We calculated the electron affinity, band gap and ionisation energy of 7 films with (110) faces with vdW-DF, using SIESTA 5.4.2, and collected the results in the table below. The crystal structures were relaxed beforehand with PBE.

| crystal | crystal structure | film | electron affinity (eV) | band gap (eV) | ionisation energy (eV) |
|---|---|---|---|---|---|
| AgGaS2(110) | I-42d | 4.1 Å | 3.70 | 2.6 | 6.29 |
| V2Cd2O7(110) | C2/m | 16.6 Å | 4.60 | 2.6 | 7.17 |
| BiVO4(110) | I4_1/amd | 10.5 Å | 5.06 | 2.5 | 7.57 |
| Ba2CaMoO6(110) | Fm-3m | 6.0 Å | 2.13 | 2.5 | 4.60 |
| SiC(110) | zinc blende | 13.9 Å, H-capped | 3.37 | 2.0 | 5.37 |
| GaN(110) | zinc blende | 8.0 Å | 4.30 | 1.5 | 5.79 |
| Li3As(110) | Fm-3m | 19.5 Å | 2.52 | 1.3 | 3.83 |

There is a clear tendency here. Where the ionisation energy is higher, the band gap is usually larger too. BiVO4(110) and AgGaS2(110) are an exception. BiVO4(110) has a higher ionisation energy than AgGaS2(110) (7.57 eV and 6.29 eV), but a smaller band gap (2.5 eV and 2.6 eV). The 3 crystals that contain oxygen have a mean band gap of 2.5 eV, the rest one of 1.9 eV.